The values below are calculated with HSE06 in VASP 6.6.1 and cover the ionisation energy, minimum direct gap and electron affinity of 12 films that contain magnesium. A relaxation with PBE provides the crystal structures used here.

```
crystal	crystal structure	film	ionisation energy (eV)	minimum direct gap (eV)	electron affinity (eV)
MgO(0001)	P6_3/mmc	10.6 Å	6.68	4.9	1.879
MgSiO3(11-20)	R3c	9.8 Å	7.73	5.1	2.680
Mg2SeS(11-20)	P3m1	6.2 Å	6.67	3.8	2.893
CaMg2BiAs(11-20)	–	10 Å, As at the surface	4.16	1.1	3.028
Mg2TeS(010)	Cm	10.8 Å	6.17	3.1	3.051
MgZnSe2(10-10)	P6_3mc	3.6 Å	6.64	3.5	3.118
MgCdS2(11-20)	P3m1	4.1 Å	7.14	3.9	3.216
Mg3Bi2(11-20)	P-3m1	4.7 Å	4.82	1.5	3.353
MgPbO2(100)	P4/nmm	9.6 Å	5.66	2.3	3.353
Mg2ZnCdO4(010)	Cm	8.4 Å	6.68	3.1	3.607
MgZnF4(100)	P-42_1m	9.5 Å	10.62	6.8	3.783
MgHg2Te2Se(100)	I-4m2	6.9 Å	5.69	1.5	4.165
```

The data show a broad trend in which the ionisation energy is higher where the minimum direct gap is larger. Compared with Mg2ZnCdO4(010), Mg2SeS(11-20) has a larger minimum direct gap (3.8 eV against 3.1 eV) but a lower ionisation energy (6.67 eV against 6.68 eV), contrary to the trend. Averaged over the 3 crystals that contain zinc, the ionisation energy is 7.98 eV, compared with 6.08 eV for the rest. Of all crystals listed, MgZnF4(100) shows the highest ionisation energy, at 10.62 eV, while CaMg2BiAs(11-20) shows the lowest, at 4.16 eV.